Values of refractive indices at 589 nm with excitons in crystals that contain selenium

For 10 crystals that contain selenium I have put together the refractive indices at 589 nm with excitons below. None of these numbers are measured. They come from HSE06+BSE calculations run in VASP. The crystal structures themselves had been relaxed beforehand with a different method, r2SCAN. I should add that the mean atomic mass was not calculated in the runs. You get it from the formula alone.

| crystal | structure | refractive index at 589 nm, with excitons | mean atomic mass (u) |
|---|---|---|---|
| Mg2SeS | P-4m2 | 2.35 | 40 |
| Ca3SeS2 | P-3m1 | 2.47 | 44 |
| BeSe | zinc blende | 2.58 | 44 |
| Zn3BeSeS3 | R3m | 2.62 | 48 |
| MgZn3SeS3 | R3m | 2.59 | 49 |
| MgSe | rock salt | 2.77 | 52 |
| MgSe | NiAs type | 2.79 | 52 |
| Ca2CdSe2F2 | P-4m2 | 2.50 | 56 |
| Sr3SeS2 | P-3m1 | 2.43 | 68 |
| Ba3SeS2 | P-3m1 | 2.50 | 93 |

Of the crystals in the table, MgSe (NiAs type) has the highest refractive index at 589 nm with excitons (2.79) and Mg2SeS the lowest refractive index at 589 nm with excitons (2.35). Knowing the refractive index at 589 nm with excitons of a crystal here tells you little about its mean atomic mass.